Crystals of space group P6_3/mmc: minimum direct gaps

GPAW 26.7.0 calculations with GLLB-SC gave the minimum direct gaps of the 7 crystals of space group P6_3/mmc in the table. Before the property calculations, each structure was relaxed with rVV10. Mean atomic masses come from the chemical formulas, not from the calculations.

| crystal | mean atomic mass (u) | minimum direct gap (eV) |
|---|---|---|
| BN | 12 | 6.5 |
| MoTe2 | 117 | 1.3 |
| WS2 | 83 | 2.1 |
| MoSe2 | 85 | 1.7 |
| WSe2 | 114 | 1.8 |
| GaN | 42 | 2.9 |
| MoS2 | 53 | 1.9 |

In this table, a larger minimum direct gap usually comes with a lower mean atomic mass. The tendency fails for WS2 compared with MoS2. Its minimum direct gap is larger (2.1 eV against 1.9 eV), but its mean atomic mass is higher (83 u against 53 u). The series MoS2 1.9 eV, MoSe2 1.7 eV, MoTe2 1.3 eV shows the minimum direct gap decreasing steadily as the changing element moves down its group.